Lanthanum-doped crystals that contain oxygen: distance to the site's neighbours and change in volume per atom

The table below gives the distance to the site's neighbours and change in volume per atom of 8 lanthanum-doped crystals that contain oxygen. All values come from SevenNet-l3i5 calculations carried out in SevenNet 0.13.0.

| crystal | crystal structure | defect | mean distance to neighbours (Å) | change in volume (%) |
|---|---|---|---|---|
| MgZnO2 | Cm | La-doped, cell of 32 atoms | 2.268 | 4.10 |
| ZrHfO4 | Cmmm | La-doped, cell of 24 atoms | 2.350 | 4.54 |
| Hf2NbRuO8 | Cmm2 | La-doped, cell of 24 atoms | 2.350 | 4.30 |
| Ba4Ta2O9 | P6_3/m | La-doped, cell of 30 atoms | 2.397 | -2.92 |
| Y2O3 | Ia-3 | La-doped, cell of 40 atoms | 2.414 | 1.20 |
| BaSrTi2O6 | Cm | La-doped, cell of 40 atoms | 2.757 | -0.72 |
| GdO | zinc blende | La-doped, cell of 32 atoms | 2.776 | -1.40 |
| BaAlBO3F2 | P-62c | La-doped, cell of 48 atoms | 2.788 | -2.36 |

La-doped BaAlBO3F2 shows the largest distance to the site's neighbours in the table (2.788 Å), while La-doped MgZnO2 shows the smallest (2.268 Å). The change in volume per atom and the distance to the site's neighbours largely run against each other: where the change in volume per atom is larger, the distance to the site's neighbours is usually smaller.

La-doped BaSrTi2O6 and La-doped Ba4Ta2O9 depart from the trend. With a change in volume per atom of -0.72 %, La-doped BaSrTi2O6 exceeds La-doped Ba4Ta2O9 (-2.92 %), yet the distance to the site's neighbours of La-doped BaSrTi2O6, 2.757 Å, is larger than that of La-doped Ba4Ta2O9, 2.397 Å. The 3 crystals that contain barium have a mean distance to the site's neighbours of 2.647 Å, the others one of 2.432 Å.